Listed below are the distance to the site's neighbours and density of states near the Fermi level of 14 point defects in crystals that contain phosphorus. All values were obtained from PBE calculations in the unnamed code.

| crystal | crystal structure | defect | mean distance to neighbours (Å) | DOS within 0.4 eV of the Fermi level (states/eV per atom) |
|---|---|---|---|---|
| In6Sb2As3P | P3m1 | 16.7% Hg | 2.95 | 0.50 |
| TaWMoP3 | P3m1 | As-doped, cell of 24 atoms | 2.57 | 0.42 |
| Sr2Cu6P5 | I4/mmm | 10% As | 2.53 | 0.23 |
| MnNiP | P-62m | Se-doped, cell of 27 atoms | 2.51 | 0.69 |
| AlGaPN | Pmm2 | Si-doped, cell of 32 atoms | 2.03 | 0.06 |
| Cr3P | I-4 | 8.33% Co | 2.65 | 1.02 |
| Ta2AsP | Imm2 | 10% Hf | 2.63 | 0.27 |
| NbCrP | Pnma | Mn-doped, cell of 24 atoms | 2.67 | 0.75 |
| FeMoSbP | Pm | 25% W | 2.69 | 0.77 |
| Nb2AsP | Imm2 | Si-doped, cell of 36 atoms | 2.60 | 0.33 |
| Sc8P3I3 | C2/m | Te-doped, cell of 28 atoms | 2.82 | 0.78 |
| Ga4B2SbP5 | P3m1 | Zn-doped, cell of 48 atoms | 2.31 | 0.08 |
| Au2PbP2 | Cmcm | S-doped, cell of 30 atoms | 2.37 | 0.34 |
| AlGa2PN2 | P3m1 | 25% Ge | 2.03 | 0.12 |

Crystals with a larger distance to the site's neighbours tend to have a higher density of states near the Fermi level, although not without exception. Although the distance to the site's neighbours of In6Sb2As3P with 16.7% Hg (2.95 Å) is larger than that of Cr3P with 8.33% Co (2.65 Å), the density of states near the Fermi level of In6Sb2As3P with 16.7% Hg (0.50 states/eV per atom) is lower than that of Cr3P with 8.33% Co (1.02 states/eV per atom). Averaged over the 3 crystals that contain gallium, the density of states near the Fermi level is 0.09 states/eV per atom, while the other crystals give a mean of 0.55 states/eV per atom. For Cr3P with 8.33% Co and Ta2AsP with 10% Hf, the distance to the site's neighbours differs only slightly (2.65 Å against 2.63 Å), whereas the density of states near the Fermi level differs considerably (1.02 states/eV per atom against 0.27 states/eV per atom). With 1.02 states/eV per atom, the density of states near the Fermi level of Cr3P with 8.33% Co is the highest in the set. With 0.06 states/eV per atom, that of Si-doped AlGaPN is the lowest.